# Calculated density of states near the Fermi level and distance to the site's neighbours: point defects in crystals that contain boron

The following 14 point defects in crystals that contain boron are listed with their density of states near the Fermi level and distance to the site's neighbours, as calculated in VASP 6.6.1 with PBE.

```
crystal,crystal structure,defect,DOS within 0.4 eV of the Fermi level (states/eV per atom),mean distance to neighbours (Å)
WB2,P6_3/mmc,4.17% Cl,0.32,2.525
ZrAlB4,Pmmm,"Hf-doped, +1% biaxial strain in the (001) plane, cell of 24 atoms",0.18,2.492
MgB2,P6/mmm,"Ga-doped, cell of 24 atoms",0.22,2.487
Pt2B,P6_3/mmc,6.25% Ir,0.51,2.156
OsB2,Pmmn,"P-doped, cell of 24 atoms",0.24,2.124
ScCo3B2,P6/mmm,25% C,0.52,1.989
ReB2,P6_3/mmc,"W-doped, cell of 24 atoms",0.24,2.275
InBP2,R3m,"Si-doped, −1% biaxial strain in the (0001) plane, cell of 28 atoms",0.12,2.199
YB2C2,P4/mbm,"N-doped, cell of 30 atoms",0.18,1.538
B13C2,R-3m,"Cl-doped, cell of 30 atoms",0.21,1.753
InB3Sb2P2,Pm,25% Se,0.25,2.027
V2B3,Cmcm,16.7% C,0.48,1.670
B2AsN,C2/m,12.5% C,0.16,1.556
LaB4C2,Amm2,"S-doped, cell of 28 atoms",0.14,2.583
```

Density of states near the Fermi level and distance to the site's neighbours show no clear relation in this table. Density of states near the Fermi level: maximum 0.52 states/eV per atom (ScCo3B2 with 25% C), minimum 0.12 states/eV per atom (Si-doped InBP2).